Using SevenNet-0 in SevenNet 0.13.0, we calculated the change in volume per atom and distance to the site's neighbours of 11 point defects in crystals that contain oxygen, and the results are collected in the table below.

\begin{tabular}{lrrrr}
\hline
crystal & crystal structure & defect & change in volume (\%) & mean distance to neighbours (Å) \\
\hline
MgMoO4 & P2/c & 12.5\% P & 10.46 & 2.2481 \\
SrTiO3 & R3m & In-doped, cell of 35 atoms & 3.00 & 2.1199 \\
CaHClO & P6\_3mc & 12.5\% P & 7.80 & 1.4300 \\
BaSrTi2O6 & R3m & Fe-doped, cell of 30 atoms & -0.46 & 2.0448 \\
Ta3VO10 & Pm & 10\% N & 0.52 & 2.0735 \\
BaZrO3 & Cmmm & 8.33\% N, +0.8\% biaxial strain in the (110) plane & 0.49 & 2.1551 \\
HfNb3O8 & Immm & F-doped, cell of 24 atoms & 1.14 & 2.2855 \\
Al3GaO6 & R3 & Si-doped, cell of 40 atoms & -0.31 & 1.8342 \\
CaRhO3 & Cmcm & 5.56\% N & 0.38 & 1.8620 \\
HfTi3O8 & Cm & 16.7\% Sb & 2.80 & 2.0246 \\
YAlO3 & P3m1 & 8.33\% N & 2.33 & 1.8353 \\
\hline
\end{tabular}

There is no obvious pattern linking the distance to the site's neighbours to the change in volume per atom in this set. The distance to the site's neighbours spans the range from 1.4300 Å for CaHClO with 12.5% P to 2.2855 Å for F-doped HfNb3O8.